Using the unnamed code with PBE0, we calculated the minimum direct gaps for 9 crystals that contain antimony. The table shows what came out. The calculations start from structures that had already been relaxed with PBEsol. The mean atomic mass in the table is not a result of the calculations. It follows directly from the formula. Not every crystal in this set is necessarily one that can be made. Calculations like these do not settle that question, and some of the entries exist only on paper.

| crystal | structure | minimum direct gap (eV) | mean atomic mass (u) |
|---|---|---|---|
| Al5GaSb6 | Pmm2 | 2.4 | 77.93 |
| Al4SbAs2P | Cm | 2.4 | 51.31 |
| AlGaIn4Sb6 | P3m1 | 0.7 | 107.21 |
| Al3SbAs2 | P3m1 | 2.2 | 58.76 |
| Ta2NbSbO10 | Pmm2 | 4.0 | 52.61 |
| ScSbO4 | I-4 | 6.1 | 38.45 |
| Al2SbAs | R3m | 2.0 | 62.66 |
| AgSbS2 | R3m | 2.2 | 73.44 |
| Li2NbSbO6 | R-3 | 5.7 | 32.45 |

Crystals with a higher mean atomic mass mostly have a smaller minimum direct gap. The tendency does not hold everywhere. Compare Al5GaSb6 and Al3SbAs2: the mean atomic mass is 77.93 u for Al5GaSb6 and 58.76 u for Al3SbAs2, while the minimum direct gap is 2.4 eV for Al5GaSb6 and 2.2 eV for Al3SbAs2, so the minimum direct gap of Al5GaSb6 is larger. The 3 crystals that contain oxygen have a mean minimum direct gap of 5.3 eV, the others one of 2.0 eV.